### Shear modulus and volume per atom, computed for crystals of space group I4/mmm

Values of shear modulus and volume per atom for 9 crystals of space group I4/mmm are given below. They were computed with UPET using PET-OMAD-S.

| crystal | shear modulus (GPa) | volume per atom (Å³) |
|---|---|---|
| La3Te2S | 16 | 30.00 |
| TaWMo10 | 94 | 15.52 |
| Sc2AlIn5 | 30 | 21.09 |
| Al2Pd3 | 35 | 14.11 |
| Y2Sc3N5 | 141 | 12.50 |
| Be2Pd3 | 77 | 11.67 |
| Ti2Nb2C3N | 165 | 10.36 |
| KAgO | 13 | 21.60 |
| SnPb4Se5 | 22 | 28.04 |

Shear modulus: maximum 165 GPa for Ti2Nb2C3N, minimum 13 GPa for KAgO. Shear modulus and volume per atom tend to move in opposite directions across the table. La3Te2S and KAgO do not follow this tendency. The shear modulus of La3Te2S is higher (16 GPa vs. 13 GPa), yet its volume per atom is larger than that of KAgO (30.00 Å³ vs. 21.60 Å³).